**Calculated band gaps of crystals that contain scandium**

Here are the band gaps of 13 crystals that contain scandium, as obtained from LDA calculations with SIESTA. These runs start from structures that had already been relaxed with PBEsol. Unlike the other columns, the mean atomic mass comes from the formula, not from the calculations.

| crystal | structure | mean atomic mass (u) | band gap (eV) |
|---|---|---|---|
| ScAlO3 | R-3c | 23.99 | 3.98 |
| CuScO2 | P4/mmm | 35.12 | 0.00 |
| Li2ScBiS4 | C2/m | 49.51 | 1.45 |
| ScZr2B6 | R-3m | 32.47 | 0.00 |
| ScAlN2 | P3m1 | 24.99 | 3.22 |
| Sc2GaN3 | Immm | 33.61 | 0.73 |
| ScInO3 | R32 | 41.55 | 2.83 |
| ScAlCu2O4 | P-6m2 | 32.88 | 1.99 |
| ScVSn2 | Pmn2_1 | 83.33 | 0.00 |
| Sc2Al2GaN5 | Imm2 | 28.36 | 2.48 |
| ScAl6Te2C2 | Pm | 44.19 | 0.00 |
| Sc2TaNbFe2Ru2 | P4mm | 84.70 | 0.00 |
| YScSi3N4O3 | Cmm2 | 26.85 | 2.39 |

The mean band gap is 2.33 eV among the 5 crystals that contain aluminium and 0.93 eV among the others. The band gap and the mean atomic mass tend to move in opposite directions in this table.

Compare Li2ScBiS4 with ScZr2B6: at 1.45 eV against 0.00 eV, the band gap of Li2ScBiS4 is larger, while its mean atomic mass of 49.51 u is higher than the 32.47 u of ScZr2B6. A further exception is ScInO3 compared with ScAlCu2O4. Its band gap is larger (2.83 eV vs. 1.99 eV), while its mean atomic mass is higher (41.55 u vs. 32.88 u).

Calculations of this kind do not show whether all of these crystals can be made, and some of them exist only on paper.